**Computed transverse speed of sound and Fermi velocity of crystals of space group P3m1**

The table lists the transverse speed of sound and Fermi velocity of 6 crystals of space group P3m1, calculated with PBE in VASP.

| crystal | transverse speed of sound (km/s) | mean Fermi velocity (×10⁵ m/s) |
|---|---|---|
| HgSiBiN | 1.37 | 3.1 |
| TiAlIr | 2.36 | 2.5 |
| Nb2CO | 2.61 | 2.8 |
| AlNiCu2 | 2.76 | 5.0 |
| AlWCN | 3.04 | 3.9 |
| ZrWN | 3.21 | 6.1 |

The transverse speed of sound is highest for ZrWN, with 3.21 km/s, and lowest for HgSiBiN, with 1.37 km/s. Crystals with a higher Fermi velocity generally have a higher transverse speed of sound as well. Take HgSiBiN and TiAlIr. The Fermi velocity of HgSiBiN is higher, 3.1 ×10⁵ m/s against 2.5 ×10⁵ m/s, but its transverse speed of sound, 1.37 km/s, is lower than that of TiAlIr, 2.36 km/s.